Calculated surface energy and density of states near the Fermi level of films with (110) faces

The table below collects the surface energy and density of states near the Fermi level for 12 films with (110) faces. Every value comes from a PBE calculation carried out in VASP.

| crystal | crystal structure | film | surface energy (J/m²) | DOS within 0.2 eV of the Fermi level (states/eV per atom) |
|---|---|---|---|---|
| NiPt(110) | P4/mmm | 7.7 Å | 2.0 | 1.628 |
| VAu4(110) | I4/m | 4.6 Å | 0.9 | 0.793 |
| TiTaAl8(110) | P2/m | 10.2 Å | 1.3 | 0.671 |
| Ni3Sn4(110) | C2/m | 11.6 Å | 1.0 | 0.642 |
| AlCu2Mo(110) | P4/mmm | 3.9 Å | 1.5 | 0.615 |
| ZrTiSi4(110) | F222 | 6.4 Å | 2.0 | 0.531 |
| CrAu4(110) | I4/m | 13.9 Å | 1.0 | 0.466 |
| Hf3CN2(110) | I4/mmm | 4.6 Å | 1.7 | 0.456 |
| W2MoSi6(110) | Fmmm | 7.9 Å | 2.4 | 0.455 |
| HfTiN2(110) | P4/mmm | 11.1 Å | 1.3 | 0.410 |
| TiSnTe4(110) | Imma | 8.5 Å | 0.2 | 0.388 |
| Pd4Pt2Si2Ge(110) | Amm2 | 6.9 Å | 1.3 | 0.328 |

The density of states near the Fermi level ranges from 0.328 states/eV per atom for Pd4Pt2Si2Ge(110) up to 1.628 states/eV per atom for NiPt(110). No clear trend connects the density of states near the Fermi level with the surface energy here.